The table lists the volume per atom, bulk modulus and band gap of 9 crystals that contain oxygen, calculated with LDA in CP2K 2026.2. The mean atomic mass is not a calculated result but follows from the formula.

| crystal | structure | mean atomic mass (u) | volume per atom (Å³) | bulk modulus (GPa) | band gap (eV) |
|---|---|---|---|---|---|
| CuO | I4/mmm | 40 | 8.93 | 223.6 | 0.000 |
| YTiO3 | cubic perovskite | 37 | 11.01 | 225.7 | 0.000 |
| HgO | rock salt | 108 | 13.79 | 151.1 | 0.000 |
| Ca6GeSnO2 | P4/mmm | 46 | 20.59 | 64.9 | 0.000 |
| ZnO | rock salt | 41 | 9.46 | 204.3 | 0.961 |
| MgTi2GeO6 | R3 | 29 | 10.61 | 165.2 | 1.469 |
| ScAlIn2O6 | P-6m2 | 40 | 11.61 | 190.9 | 2.258 |
| Ca3MgO4 | P4/mmm | 26 | 12.41 | 128.0 | 3.640 |
| CaH2O2 | P-3m1 | 15 | 9.96 | 50.7 | 4.228 |

The 3 crystals that contain calcium have a mean band gap of 2.623 eV, the others one of 0.781 eV. Crystals with a larger band gap tend to have a lower mean atomic mass. The tendency does not hold for ZnO and YTiO3. The band gap of ZnO is larger, 0.961 eV against 0.000 eV, but its mean atomic mass, 41 u, is higher than that of YTiO3, 37 u.